## Crystals that contain cobalt: elastic constant C13, mean nearest-neighbour distance, bulk modulus and elastic constant C44

Calculations with MACE-MPA-0 in MACE 0.3.16 supply the elastic constant C13, mean nearest-neighbour distance, bulk modulus and elastic constant C44 of 15 crystals that contain cobalt, which the following table sets side by side.

```
crystal	structure	C13 (GPa)	mean nearest-neighbour distance (Å)	bulk modulus (GPa)	C44 (GPa)
Co2RuMo	P4/mmm	178.2	2.5985	250.27	160.72
CoPt	WC type	142.4	2.6536	231.20	77.92
TiCo4W	P-6m2	132.2	2.4626	196.67	56.62
Al2CoRu	P4mm	114.6	2.5326	186.64	120.20
Co2PtSi6	P-3m1	137.0	2.3129	173.00	47.87
TiAlCo6	P4/mmm	166.6	2.5109	172.21	118.67
Mn4CoP	P4/mcc	107.4	2.2648	168.78	73.96
CoCuPd	P-3m1	95.0	2.5990	164.54	57.21
CoCu	WC type	74.3	2.5001	162.37	46.97
MnAl5Co2Ni2	P4/mmm	126.7	2.4864	153.36	125.36
MgCo6Sn6	P6/mmm	67.8	2.6585	119.05	29.20
Zr4CoCu	I422	86.0	2.7334	112.48	23.32
Al2CoAg	P3m1	75.2	2.6124	109.41	31.67
MgCdCoO3	P3m1	84.2	2.0307	105.67	20.34
Ba2MnCoO6	P4/mmm	58.7	2.1228	81.93	72.66
```

Between MgCdCoO3, at 2.0307 Å, and Zr4CoCu, at 2.7334 Å, lie the mean nearest-neighbour distances of all the other crystals. In these crystals, the bulk modulus does not follow the mean nearest-neighbour distance in any clear way.